Volume per atom and density of crystals of space group Fmm2

For 10 crystals of space group Fmm2, the volume per atom and density given here were calculated with PBEsol, using Quantum ESPRESSO 7.5.

```
crystal       volume per atom (Å³)  density (g/cm³)
Ni3IrRu4                      12.5            12.88
Nb3W2Mo2                      16.3            12.23
WMo3N4                         9.9            11.03
TaNb7N8                       10.6             9.20
FeCoNi2B2                      8.5             8.25
Pb4TeSeS2                     28.8             7.93
Fe3NiB2                        8.7             7.91
VTl3Se2S2                     26.8             6.86
AlB3As2P2                     14.6             3.85
Sr2Ca2Al6O13                  15.4             2.92
```

The density ranges from 2.92 g/cm³ for Sr2Ca2Al6O13 to 12.88 g/cm³ for Ni3IrRu4. For this set of crystals, knowing the density gives little indication of the volume per atom. Density is obtained by dividing the mean atomic mass by the volume per atom. For masses in u and volumes in Å³, the quotient times 1.6605 yields g/cm³.